Here are formation energy and maximum zone-centre phonon frequency without LO shift for 9 crystals of space group P-4m2. None of these are measured. They were calculated with PET-MAD-S 1.6 in UPET.

```
crystal,formation energy (eV/atom),"max. phonon at Γ, no LO shift (cm⁻¹)"
GaInBi2,-0.05,177.94
Ca2Ge3Pb3,-0.20,185.26
CdHgS2,-0.53,273.06
ZnCdSe2,-0.81,198.43
MgCdTe2,-0.84,254.97
HfSnS4,-0.91,393.73
Al2PN,-0.92,628.80
YGaN2,-1.01,614.02
Ba2CdSe2F2,-2.73,284.77
```

- As a rule, a higher maximum zone-centre phonon frequency without LO shift comes with a lower formation energy. The rule is not strict.
- The tendency does not hold for Al2PN and Ba2CdSe2F2. The maximum zone-centre phonon frequency without LO shift is 628.80 cm⁻¹ for Al2PN and 284.77 cm⁻¹ for Ba2CdSe2F2. The formation energy is -0.92 eV/atom for Al2PN and -2.73 eV/atom for Ba2CdSe2F2, so higher for Al2PN.
- Al2PN has the highest maximum zone-centre phonon frequency without LO shift, at 628.80 cm⁻¹. GaInBi2 has the lowest, at 177.94 cm⁻¹.